## Results for point defects in crystals that contain selenium: defect formation energy and gap between filled and empty levels

The following table gives calculated values of the defect formation energy and gap between filled and empty levels for 12 point defects in crystals that contain selenium. All calculations were carried out with r2SCAN in GPAW 26.7.0.

```json
[
  {"crystal": "ZnBeSe2", "crystal structure": "R3m", "defect": "Be-on-Zn antisite, cell of 28 atoms", "defect formation energy (eV)": -0.3, "gap between filled and empty levels (eV)": 3.016},
  {"crystal": "Mo5Te2Se8", "crystal structure": "–", "defect": "Te-on-Se antisite (site 4 of 8), sheet, cell of 30 atoms", "defect formation energy (eV)": 0.7, "gap between filled and empty levels (eV)": 1.429},
  {"crystal": "Ge2PbTe2Se", "crystal structure": "P3m1", "defect": "Ge-on-Pb antisite, cell of 24 atoms", "defect formation energy (eV)": 0.9, "gap between filled and empty levels (eV)": 0.700},
  {"crystal": "Rb2Li2SeS", "crystal structure": "P2_1/m", "defect": "Se interstitial, cell of 25 atoms", "defect formation energy (eV)": 1.0, "gap between filled and empty levels (eV)": 3.009},
  {"crystal": "MgZn2Se3", "crystal structure": "P3m1", "defect": "Zn-on-Mg antisite, cell of 24 atoms", "defect formation energy (eV)": 1.2, "gap between filled and empty levels (eV)": 2.024},
  {"crystal": "Ga2BiSe4", "crystal structure": "P4/nnc", "defect": "Ga interstitial, cell of 29 atoms", "defect formation energy (eV)": 1.3, "gap between filled and empty levels (eV)": 0.000},
  {"crystal": "PbBi2Se4", "crystal structure": "–", "defect": "Se vacancy (3-fold site), sheet, cell of 27 atoms", "defect formation energy (eV)": 2.0, "gap between filled and empty levels (eV)": 0.535},
  {"crystal": "Mg8TeSe3S4", "crystal structure": "P3m1", "defect": "Te interstitial, cell of 49 atoms", "defect formation energy (eV)": 2.0, "gap between filled and empty levels (eV)": 2.257},
  {"crystal": "ZrSeO", "crystal structure": "P4/nmm", "defect": "H interstitial, cell of 25 atoms", "defect formation energy (eV)": 2.2, "gap between filled and empty levels (eV)": 0.000},
  {"crystal": "Cd6Te2Se3S", "crystal structure": "P3m1", "defect": "Te vacancy (site 1 of 2), cell of 35 atoms", "defect formation energy (eV)": 2.5, "gap between filled and empty levels (eV)": 0.520},
  {"crystal": "MgZn5Se6", "crystal structure": "Pmm2", "defect": "Zn vacancy (site 2 of 3), cell of 23 atoms", "defect formation energy (eV)": 3.9, "gap between filled and empty levels (eV)": 0.000},
  {"crystal": "Zn2Cd2SeS3", "crystal structure": "P3m1", "defect": "Xe interstitial, cell of 33 atoms", "defect formation energy (eV)": 5.4, "gap between filled and empty levels (eV)": 0.534}
]
```

In most cases, a crystal with a higher defect formation energy than another had a smaller gap between filled and empty levels. An exception was found in the Te interstitial in Mg8TeSe3S4 and the Ge-on-Pb antisite in Ge2PbTe2Se. Although the defect formation energy was higher for the Te interstitial in Mg8TeSe3S4 (2.0 eV) than for the Ge-on-Pb antisite in Ge2PbTe2Se (0.9 eV), the gap between filled and empty levels of the Te interstitial in Mg8TeSe3S4 was larger: 2.257 eV against 0.700 eV.

All defects were treated as neutral. Their energies were given for atoms exchanged with the pure elements.